### Crystals of three elements: elastic constant C44 and density of states near the Fermi level from calculation

VASP calculations at the PBE level supplied the elastic constant C44 and density of states near the Fermi level of the 6 crystals of three elements collected here.

```
crystal                C44 (GPa)  DOS within 0.2 eV of the Fermi level (states/eV per atom)
MnFe2Si (Heusler)            170                                                      1.019
TaMo3C4 (Pm-3m)              133                                                      0.555
Nb4CN3 (Pm-3m)               110                                                      0.477
GaCd3C (Pm-3m)                12                                                      0.371
MgCd2Ag (Heusler)             39                                                      0.271
MnAgSi (half-Heusler)         24                                                      0.243
```

The highest density of states near the Fermi level in the table belongs to MnFe2Si, at 1.019 states/eV per atom, and the lowest density of states near the Fermi level to MnAgSi, at 0.243 states/eV per atom. Crystals with a higher density of states near the Fermi level tend to have a higher elastic constant C44 as well. The rule does not hold for every pair. GaCd3C has a higher density of states near the Fermi level than MgCd2Ag (0.371 states/eV per atom against 0.271 states/eV per atom), yet a lower elastic constant C44 (12 GPa against 39 GPa).